# Calculated distance to the site's neighbours and change in volume per atom: point defects in crystals that contain oxygen

The table lists distance to the site's neighbours and change in volume per atom for 15 point defects in crystals that contain oxygen, calculated with revTPSS in VASP 6.6.1.

```
crystal       crystal structure                                          defect  mean distance to neighbours (Å)  change in volume (%)
ScBO3                      R-3c                      Ge-doped, cell of 40 atoms                           1.8319                   2.1
CaPtB2O6                    R-3                                          25% Si                           1.6463                   3.1
ZnO                    wurtzite                                          25% Al                           1.8371                   1.8
Li4H8Br3ClO4                 Pm                                          25% Ni                           2.0565                  −2.2
ZnCdO2                       Cm                                        16.7% Ga                           1.8861                  −3.0
ZrO2                       Ccce  25% N, −3.6% biaxial strain in the (110) plane                           2.4311                   2.6
NaNO3                      R-3c                      Zn-doped, cell of 40 atoms                           2.1604                  −3.9
KIO3                         P1                                          25% Si                           1.5851                   0.3
BaZr2PbO6                  Pmm2                                         16.7% F                           2.2275                   0.6
SrTiO3                   P4/mmm  16.7% N, +1% biaxial strain in the (001) plane                           2.0091                   1.6
ZrHfTi2O8                  Imm2                      Bi-doped, cell of 36 atoms                           2.2052                   3.3
CaO                   rock salt                                        12.5% Ge                           2.6573                  11.9
GaInO3                 P6_3/mmc                                          25% Ge                           2.1459                  −1.4
ZnCdSiO4             I2_12_12_1                       P-doped, cell of 28 atoms                           2.2278                   4.0
Nb2O5                      C2/c                       P-doped, cell of 28 atoms                           1.6632                   3.6
```

Of the crystals listed, CaO with 12.5% Ge has the largest change in volume per atom and Zn-doped NaNO3 the smallest. The data show no clear dependence of change in volume per atom on distance to the site's neighbours.